Computed elastic constant C11 and elastic constant C13 for crystals that contain sulfur

For this table we took 6 crystals that contain sulfur and ran r2SCAN+D3(BJ) calculations in VASP to get their elastic constant C11 and elastic constant C13.

| crystal | C11 (GPa) | C13 (GPa) |
|---|---|---|
| Zr2Se3S (P-3m1) | 124 | 8 |
| SnS2 (R-3m) | 137 | 11 |
| AlSiPS (P3m1) | 151 | 11 |
| TaS2 (CdI2 type) | 182 | 12 |
| WS2 (R3m) | 259 | 13 |
| Mg2SeS (P-4m2) | 91 | 51 |

Of all the crystals, WS2 had the highest elastic constant C11, 259 GPa, and Mg2SeS had the lowest elastic constant C11, 91 GPa. Here elastic constant C11 did not follow elastic constant C13 in either direction in any clear way.